**A table of density, shear modulus, volume per atom and Debye temperature for crystals that contain selenium**

Calculations with MACE-MPA-0, carried out in MACE 0.3.16, give the density, shear modulus, volume per atom and Debye temperature of the 14 crystals that contain selenium listed below.

```
crystal              density (g/cm³)  shear modulus (GPa)  volume per atom (Å³)  elastic Debye temperature (K)
Au2Se3 (Fdd2)                   8.09                   11                  25.9                         129.53
PdSe2 (Pa-3)                    7.17                   25                  20.4                         226.89
Ni2SeS (R-3m)                   6.65                   41                  14.3                         343.08
PdSeS (P2_13)                   6.33                   22                  19.0                         235.76
SnSe (rock salt)                5.94                   20                  27.6                         201.88
Y4TeSeO4 (Cmmm)                 5.59                   23                  18.6                         258.33
CsSe2O6 (Fd-3m)                 5.14                   67                  13.9                         494.35
LiAgB2Se4 (I-4)                 4.98                   22                  18.8                         263.02
Ge2SeS (R-3m)                   4.96                   33                  21.4                         306.33
SrZrSeO2 (P4/mmm)               4.94                   51                  19.5                         395.22
MgZn5Se6 (P3m1)                 4.69                   24                  24.3                         259.87
Zn5CdSeS5 (P3m1)                4.32                   27                  21.8                         297.71
MgZnCd2Se2S2 (P3m1)             4.30                   17                  25.9                         224.88
MgCdSe2O8 (C2/m)                4.17                   30                  14.0                         365.43
```

The Debye temperature spans from 129.53 K for Au2Se3 up to 494.35 K for CsSe2O6. In most cases, a crystal with a higher Debye temperature also has a higher shear modulus. An exception to the tendency is found in LiAgB2Se4 and PdSe2, where the Debye temperature is higher for LiAgB2Se4 (263.02 K versus 226.89 K) while the shear modulus of LiAgB2Se4 is lower (22 GPa versus 25 GPa). A mean Debye temperature of 378.33 K is found for the 4 crystals that contain oxygen, compared with 248.89 K for the others.